**Computed minimum direct gaps for a set of crystals that contain silicon**

The following table gives calculated values for the minimum direct gaps of 10 crystals that contain silicon. The calculations were carried out in VASP 6.6.1 with r2SCAN. The crystal structures used here had previously been relaxed with PBEsol. The mean atomic mass given in the table is not a result of the calculations. It follows directly from the chemical formula.

\begin{tabular}{lrrr}
\hline
crystal & structure & mean atomic mass (u) & minimum direct gap (eV) \\
\hline
SiO2 & Pna2\_1 & 20.0 & 6.3 \\
TiSi2O6 & I4/mmm & 22.2 & 0.6 \\
ZnSiO3 & C2/m & 28.3 & 3.5 \\
YNbSi2O8 & I-4 & 30.5 & 3.2 \\
Ge2SiN4 & spinel & 32.8 & 2.2 \\
Zr2SiGeO8 & P3 & 34.3 & 5.2 \\
Si3Ge & P2/m & 39.2 & 0.6 \\
HfSiO4 & I4\_1/amd & 45.1 & 6.4 \\
SiGe & C2/c & 50.4 & 0.9 \\
Hf2SiPbO8 & I-4m2 & 60.0 & 2.7 \\
\hline
\end{tabular}

The 7 crystals that contain oxygen have a mean minimum direct gap of 4.0 eV, while the others have a mean of 1.2 eV. The minimum direct gap does not follow the mean atomic mass in any clear way here.